Crystals of the CdI2 type: maximum zone-centre phonon frequency without LO shift and density of states at the Fermi level

Here we look at 7 crystals of the CdI2 type. The table shows their maximum zone-centre phonon frequency without LO shift and density of states at the Fermi level. We calculated these values with PBE+D3(BJ), using VASP.

```
crystal  max. phonon at Γ, no LO shift (cm⁻¹)  DOS at the Fermi level (states/eV per atom)
VS2                                    449.71                                          0.7
TiS2                                   384.81                                          0.2
SiTe2                                  300.66                                          0.5
VTe2                                   291.29                                          0.6
PtSe2                                  216.50                                          0.3
IrTe2                                  176.54                                          0.6
PtTe2                                  170.38                                          0.5
```

We looked for a connection between the density of states at the Fermi level and the maximum zone-centre phonon frequency without LO shift. In this table, none is clearly visible. Which crystal has the highest density of states at the Fermi level? The answer is VS2, with 0.7 states/eV per atom. The lowest density of states at the Fermi level is found for TiS2, with 0.2 states/eV per atom. Take the 4 crystals that contain tellurium. Their density of states at the Fermi level averages 0.6 states/eV per atom. The other crystals average 0.4 states/eV per atom.